Below are mean nearest-neighbour distance, effective electron mass and formation energy for 11 crystals that contain tellurium. The values come from r2SCAN calculations run in the unnamed plane-wave code.

```
crystal        structure  mean nearest-neighbour distance (Å)  electron mass (mₑ)  formation energy (eV/atom)
Li3VTe4            P-43m                               2.6047               1.921                      -0.742
Hg2Pb2TeSe3         Fmm2                               2.7777               0.223                      -0.280
Mg2Cd3Te3Se2          Cm                               2.6841               0.146                      -0.879
Cd2TeSe            P-4m2                               2.7172               0.089                      -0.650
Ca3SiTe            P-6m2                               3.1065               0.346                      -0.907
Al6Ag2AsP3Te4       Fmm2                               2.5089               0.399                      -0.526
Al6Ag2As3PTe4       Fmm2                               2.5311               0.390                      -0.510
Zn2Cd3TeS4         I-4m2                               2.4700               0.145                      -0.784
Lu2GeTe            I-42d                               2.7780               0.859                      -0.725
Mg3Zn2CdTe6         P31m                               2.7144               0.144                      -0.799
LiYTe2               R3m                               2.8589               2.178                      -1.255
```

- In this table, mean nearest-neighbour distance and effective electron mass show no clear relation.
- Averaged over the 4 crystals that contain cadmium, the effective electron mass comes to 0.131 mₑ. Over the others it comes to 0.902 mₑ.
- 2.178 mₑ for LiYTe2 is the largest effective electron mass listed. The smallest is 0.089 mₑ, for Cd2TeSe.